Using PBE+D2 in Quantum ESPRESSO, we calculated the densities of states near the Fermi level of 8 crystals that contain silicon, and the results are collected in the table below. Before any of these values were calculated, the structures were relaxed using PBE. Mean atomic masses come straight from the formulae rather than from the calculations.

```
crystal,mean atomic mass (u),DOS within 0.2 eV of the Fermi level (states/eV per atom)
YCo4Si (P-6m2),58.79,1.15
MnSi (P2_13),41.51,0.62
MnSi (zinc blende),41.51,0.62
Ni2SiGe (Pmm2),54.53,0.32
NiPdSiGe (Pmn2_1),66.46,0.29
CoNiSi4 (P4/mmm),38.33,0.20
Si3C (R3m),24.07,0.18
Si5C (P3m1),25.41,0.10
```

YCo4Si has the highest density of states near the Fermi level in the table, 1.15 states/eV per atom, and Si5C the lowest density of states near the Fermi level, 0.10 states/eV per atom. The density of states near the Fermi level and the mean atomic mass move together for most of these crystals, a higher density of states near the Fermi level generally coming with a higher mean atomic mass. The trend is not without exceptions. The density of states near the Fermi level of MnSi (P2_13) is higher than that of NiPdSiGe, 0.62 states/eV per atom compared with 0.29 states/eV per atom, but the mean atomic mass of MnSi (P2_13) is lower: 41.51 u against 66.46 u.